### Calculated band gaps of crystals of three elements

The table below lists the band gaps of 8 crystals of three elements, which we calculate with WC in PySCF. A relaxation with PBE+D3(BJ) provides the crystal structures for these calculations. The mean atomic mass needs no calculation, since the formula fixes it.

```
crystal	structure	band gap (eV)	mean atomic mass (u)
BiSbSe4	P-6m2	0.00	107.8
NbBiSe4	P-6m2	0.00	103.0
ReSeS	R3m	0.00	99.1
PtSnSe4	P2/m	0.00	104.9
WTeS	P6_3mc	0.42	114.5
WMoTe4	P-6m2	0.58	131.7
WMoSe4	P-6m2	0.74	99.3
WMoS4	P-6m2	0.75	68.0
```

The mean atomic mass does not follow the band gap in any clear way here. On average, the band gap comes to 0.62 eV for the 4 crystals that contain tungsten and to 0.00 eV for the rest. The series WMoS4 0.75 eV, WMoSe4 0.74 eV, WMoTe4 0.58 eV replaces one element by the next one down its group, and the band gap drops each time.